The table below gives density and Poisson's ratio for 10 crystals of four elements, calculated with PBEsol using VASP 6.6.1.

| crystal | structure | density (g/cm³) | Poisson's ratio |
|---|---|---|---|
| LiAgPtSn | F-43m | 10.9 | 0.4192 |
| LuScTa2O8 | P2 | 8.3 | 0.3231 |
| ScGa2InO6 | P-3m1 | 5.8 | 0.3151 |
| CuBSeS | I2_12_12_1 | 5.1 | 0.2835 |
| GaInAsP | Pm | 5.0 | 0.2736 |
| Ga4SbAs2P | R3m | 5.2 | 0.2626 |
| Rb2NaAuO | P4/mmm | 4.8 | 0.2548 |
| AlInB3N5 | Cm | 4.9 | 0.2513 |
| Ga2In2SeS3 | Pm | 5.2 | 0.2233 |
| Si2CSO | Cc | 2.5 | 0.1536 |

Of the crystals listed, LiAgPtSn has the highest density (10.9 g/cm³) and Si2CSO the lowest (2.5 g/cm³). As a rule, the Poisson's ratio is higher where the density is higher. This is a tendency, not a strict law. Ga2In2SeS3 and GaInAsP go against this tendency. Ga2In2SeS3 has the higher density of the two (5.2 g/cm³ against 5.0 g/cm³), yet its Poisson's ratio (0.2233) is lower than that of GaInAsP (0.2736). Of the crystals in the table, 3 contain sulfur. Their density averages 4.3 g/cm³, while the other crystals average 6.4 g/cm³.